**Calculated mean nearest-neighbour distance, density and formation energy of crystals that contain antimony**

In this section I turn to 7 crystals that contain antimony. Their mean nearest-neighbour distance, density and formation energy, as listed below, come from calculations with PET-MAD-S 1.6 that I carried out in UPET.

```json
[
  {"crystal": "Zr2CuSb3", "structure": "P-4m2", "mean nearest-neighbour distance (Å)": 2.89, "density (g/cm³)": 7.58, "formation energy (eV/atom)": -0.519},
  {"crystal": "AlGa7Sb2As5P", "structure": "Pm", "mean nearest-neighbour distance (Å)": 2.46, "density (g/cm³)": 5.05, "formation energy (eV/atom)": -0.391},
  {"crystal": "Al2GaSb3", "structure": "Cc", "mean nearest-neighbour distance (Å)": 2.67, "density (g/cm³)": 4.61, "formation energy (eV/atom)": -0.250},
  {"crystal": "AlGa2InSb3P", "structure": "P1", "mean nearest-neighbour distance (Å)": 2.55, "density (g/cm³)": 4.99, "formation energy (eV/atom)": -0.246},
  {"crystal": "Ge3Sb2Te3Se3", "structure": "Cm", "mean nearest-neighbour distance (Å)": 2.68, "density (g/cm³)": 5.57, "formation energy (eV/atom)": -0.090},
  {"crystal": "Ga3Sb2N", "structure": "P3m1", "mean nearest-neighbour distance (Å)": 2.31, "density (g/cm³)": 5.65, "formation energy (eV/atom)": 0.108},
  {"crystal": "GaBSb2", "structure": "R3m", "mean nearest-neighbour distance (Å)": 2.38, "density (g/cm³)": 5.82, "formation energy (eV/atom)": 0.200}
]
```

The density gives little indication of the formation energy here. The two do not appear to be related in any clear way. The 3 crystals that contain aluminium have a mean density of 4.88 g/cm³, the others one of 6.16 g/cm³. No crystal in the table exceeds Zr2CuSb3 in density (7.58 g/cm³), and none falls below Al2GaSb3 (4.61 g/cm³).